### Table of densities for crystals of space group I4/mmm that contain boron

Below are 11 crystals of space group I4/mmm that contain boron. Their densities come from calculations with PBE in VASP. The column with the mean atomic mass needs no calculation. The formula is enough to find it.

| crystal | mean atomic mass (u) | density (g/cm³) |
|---|---|---|
| In4B2As | 79.40 | 5.4 |
| TlB2 | 75.33 | 8.9 |
| AlB2Sb3 | 68.98 | 4.2 |
| WB3 | 54.07 | 10.3 |
| Zr2TiB2 | 50.39 | 4.9 |
| BAs | 42.87 | 3.9 |
| BP3 | 25.93 | 3.2 |
| CaB2 | 20.57 | 2.8 |
| Al2B2N | 17.92 | 2.4 |
| Al2B3N5 | 15.64 | 3.8 |
| LiB4O2 | 11.74 | 2.2 |

The density and the mean atomic mass tend to rise together. A crystal with a higher density usually has a higher mean atomic mass too. WB3 does not fit the trend when compared with In4B2As. It has the higher density of the two (10.3 g/cm³ and 5.4 g/cm³). However, its mean atomic mass is lower (54.07 u and 79.40 u). In4B2As is less dense than WB3 even with heavier atoms. Its volume per atom is larger. It is 24.31 Å³ for In4B2As and 8.73 Å³ for WB3. The highest density belongs to WB3, with 10.3 g/cm³. The lowest density belongs to LiB4O2, with 2.2 g/cm³.